**Calculated transverse speed of sound and maximum zone-centre phonon frequency without LO shift of crystals that contain nickel**

For 14 crystals that contain nickel, the transverse speed of sound and maximum zone-centre phonon frequency without LO shift were calculated with MACE-MPA-0 using MACE 0.3.16. The results are collected in the following table. The column for mean atomic mass requires no calculation of the kind described above. It is determined by the formula.

```
crystal      structure  transverse speed of sound (km/s)  max. phonon at Γ, no LO shift (cm⁻¹)  mean atomic mass (u)
Fe3NiB2           Fmm2                             4.090                                495.72                    41
Co4NiSi10         Immm                             3.802                                367.55                    38
TiNiSi           P-62m                             3.713                                374.87                    45
NiRhRu2           P3m1                             3.474                                238.69                    91
CoNi4             C2/m                             3.403                                261.55                    59
Ti3Ni3SiGe2        P-6                             3.344                                382.46                    55
InNi6Sn         P4/mmm                             2.833                                236.02                    73
NiPtRh6          P-6m2                             2.742                                215.38                   109
AlInNi2         P4/mmm                             2.471                                260.48                    65
Fe5CoNiPt       P4/mmm                             2.446                                230.87                    74
Fe2NiIr           P3m1                             2.273                                253.77                    91
AlNi3Bi          P-6m2                             2.093                                287.44                    82
LiNiSn2          P-3m1                             1.843                                334.05                    76
InNi2Sn        Heusler                             1.302                                145.79                    88
```

In most cases, a crystal with a higher mean atomic mass has a lower maximum zone-centre phonon frequency without LO shift. The tendency does not hold for Fe2NiIr and Fe5CoNiPt. Although the mean atomic mass of Fe2NiIr is higher (91 u, compared with 74 u), its maximum zone-centre phonon frequency without LO shift of 253.77 cm⁻¹ is higher than the 230.87 cm⁻¹ of Fe5CoNiPt. The 3 crystals that contain silicon have a mean maximum zone-centre phonon frequency without LO shift of 374.96 cm⁻¹, the remaining ones a mean of 269.07 cm⁻¹. Fe3NiB2 shows the highest maximum zone-centre phonon frequency without LO shift, 495.72 cm⁻¹, whereas InNi2Sn shows the lowest, 145.79 cm⁻¹.